Here are density, formation energy and volume per atom for 14 crystals of space group Pn-3m. None of these are measured. They were calculated with PBEsol in GPAW. Unlike the other columns, the mean atomic mass is not computed. The formula gives it.

```
crystal	density (g/cm³)	mean atomic mass (u)	formation energy (eV/atom)	volume per atom (Å³)
Mg3P2	2.09	26.97	-0.4768	21.4
Mg3Sb2	3.67	63.29	-0.2507	28.6
Mg3CdGe2	4.22	55.10	-0.1890	21.7
Zn3P2	4.83	51.62	0.0050	17.7
Sn3Sb2	5.71	119.93	0.2072	34.9
Cd3P2	5.75	79.84	0.1483	23.1
Zn3As2	5.77	69.20	0.0663	19.9
Zn3Sb2	6.04	87.93	0.1711	24.2
MgCd3Ge2	6.32	84.47	0.0029	22.2
Cd3As2	6.40	97.41	0.1179	25.3
Cd3Sb2	6.47	116.15	0.1532	29.8
Ag2O	7.37	77.25	-0.0357	17.4
Cd3Bi2	7.73	151.04	0.2257	32.5
Hg3Sb2	9.10	169.06	0.2086	30.8
```

Crystals with a larger volume per atom mostly have a higher mean atomic mass as well. The tendency does not hold for Mg3Sb2 and MgCd3Ge2. The volume per atom is 28.6 Å³ for Mg3Sb2 and 22.2 Å³ for MgCd3Ge2. The mean atomic mass is 63.29 u for Mg3Sb2 and 84.47 u for MgCd3Ge2, so lower for Mg3Sb2. Sn3Sb2 has the largest volume per atom, at 34.9 Å³. Ag2O has the smallest, at 17.4 Å³.